## Survey of elastic constant C12 and maximum zone-centre phonon frequency without LO shift in crystals that contain gold

Listed below are 12 crystals that contain gold with their elastic constant C12 and maximum zone-centre phonon frequency without LO shift. All values were computed with r2SCAN using the unnamed code.

| crystal | structure | C12 (GPa) | max. phonon at Γ, no LO shift (cm⁻¹) |
|---|---|---|---|
| AuRu | WC type | 217.0 | 201.45 |
| Zn2AgAu | Heusler | 119.4 | 148.84 |
| ZnGaAu | half-Heusler | 92.7 | 154.54 |
| Cu2AuSn | P3m1 | 97.2 | 215.51 |
| AlCuAu | half-Heusler | 114.1 | 244.50 |
| Al2CuAu | P3m1 | 99.7 | 347.14 |
| Ga2Au | antifluorite | 78.2 | 148.45 |
| InAuPd2 | P-3m1 | 109.8 | 214.54 |
| ScAuSn | half-Heusler | 75.5 | 206.64 |
| In2CuAu | P-3m1 | 80.0 | 201.01 |
| ZnAu | CsCl type | 132.6 | 135.75 |
| MnAu | CsCl type | 114.5 | 163.16 |

Al2CuAu shows the highest maximum zone-centre phonon frequency without LO shift of the set, 347.14 cm⁻¹, and ZnAu the lowest, 135.75 cm⁻¹. Within this set, the maximum zone-centre phonon frequency without LO shift does not follow the elastic constant C12 in any recognizable way. Crystals that contain copper, 4 in number, show a mean maximum zone-centre phonon frequency without LO shift of 252.04 cm⁻¹, while the others show 171.67 cm⁻¹.